Maximum atomic spin moment, volume per atom and band gap on the k-point mesh of crystals of space group Fdd2

Here you find calculated maximum atomic spin moment, volume per atom and band gap on the k-point mesh for 10 crystals of space group Fdd2. The method is PBE+U, and the program is VASP. Gaps under 0.1 eV are given as zero. The mean atomic mass is not a calculated result. It follows from the formula.

```
crystal    max. spin moment of an atom (μB)  volume per atom (Å³)  mean atomic mass (u)  gap on the k-point mesh (eV)
Li2Eu2Sn                               6.88                 28.69                  87.3                          0.00
Ni3PbTeO8                              1.76                 13.56                  49.1                          0.13
Ni3SnTeO8                              1.78                 12.07                  42.3                          0.77
SrMnOF4                                2.87                 13.67                  33.5                          1.39
SrVOF4                                 1.07                 13.89                  32.9                          2.85
Rb2NiC2O6                              1.78                 16.49                  31.8                          3.11
V2Fe2O7                                3.72                 14.02                  29.6                          1.82
SrV2P2O10                              1.09                 11.93                  27.4                          1.80
K2NiC2O6                               1.78                 15.60                  23.4                          3.68
K2FeC2O6                               3.73                 16.02                  23.1                          3.65
```

Compare the mean atomic mass and band gap on the k-point mesh columns. Mostly, where the mean atomic mass is higher, the band gap on the k-point mesh is smaller. Compare SrVOF4 (mean atomic mass 32.9 u, band gap on the k-point mesh 2.85 eV) with SrV2P2O10 (mean atomic mass 27.4 u, band gap on the k-point mesh 1.80 eV). SrVOF4 has the higher mean atomic mass, yet the larger band gap on the k-point mesh. Group the crystals by whether they contain carbon. The 3 that do have a mean band gap on the k-point mesh of 3.48 eV. Those that do not have a mean of 1.25 eV.